**Crystals of the CsCl type: density and lattice parameter a**

The table lists the density and lattice parameter a of 9 crystals of the CsCl type, calculated with PET-OMat-S in UPET 0.3.1.

```
crystal  density (g/cm³)   a (Å)
InI                5.278  4.2368
YAs                5.930  3.5798
ZrHf               9.961  3.5559
ScAg               6.249  3.4372
ZrPd               8.730  3.3500
ScRh               7.271  3.2322
ZrCo               7.658  3.1932
CoAg               9.589  3.0682
MnW               14.686  2.9999
```

- Sorting by lattice parameter a roughly reverses the order by density: a larger lattice parameter a mostly goes with a lower density.
- The tendency does not hold for ZrHf and ScRh. With a lattice parameter a of 3.5559 Å against 3.2322 Å, ZrHf still has a density of 9.961 g/cm³, which is higher than the 7.271 g/cm³ of ScRh.
- The highest density in the table belongs to MnW (14.686 g/cm³), the lowest to InI (5.278 g/cm³).
- YAs and ZrHf are almost equal in lattice parameter a, 3.5798 Å and 3.5559 Å, while the density is 5.930 g/cm³ for YAs and 9.961 g/cm³ for ZrHf.